## Calculated formation energy and minimum direct gap for crystals that contain sodium

Below you'll find formation energy and minimum direct gap for 14 crystals that contain sodium. These are calculated values. I used SIESTA with PBEsol.

| crystal | structure | formation energy (eV/atom) | minimum direct gap (eV) |
|---|---|---|---|
| NaCdP | P6_3mc | -0.24 | 0.239 |
| Na2Se3 | Cmc2_1 | -0.69 | 0.627 |
| Na2CdSnSe4 | I-42m | -0.75 | 1.503 |
| NaCuBr2 | R-3m | -0.99 | 1.489 |
| NaIO3 | P2_13 | -1.00 | 3.077 |
| RbNaH2O2 | Pm | -1.38 | 2.545 |
| Na2SO4 | Fddd | -1.84 | 5.106 |
| NaYSO | P3m1 | -2.09 | 3.466 |
| Na3TlF6 | Fm-3m | -2.35 | 3.448 |
| NaTaO3 | Fd-3m | -2.72 | 3.187 |
| K2Na3F5 | I4/mmm | -2.78 | 5.771 |
| Na3GaF6 | Fm-3m | -2.80 | 5.405 |
| Na2MgF4 | I4/mmm | -3.25 | 5.936 |
| NaLaZr2O6 | Fm-3m | -3.30 | 2.617 |

Formation energy and minimum direct gap tend to go opposite ways. Where the formation energy is higher, the minimum direct gap is usually smaller. It doesn't hold for every pair. Na2SO4 has a formation energy of -1.84 eV/atom and NaLaZr2O6 one of -3.30 eV/atom. Still, the minimum direct gap of Na2SO4 (5.106 eV) is larger than that of NaLaZr2O6 (2.617 eV). Na2MgF4 and NaLaZr2O6 have nearly the same formation energy, -3.25 eV/atom and -3.30 eV/atom. Their minimum direct gaps differ clearly: 5.936 eV against 2.617 eV.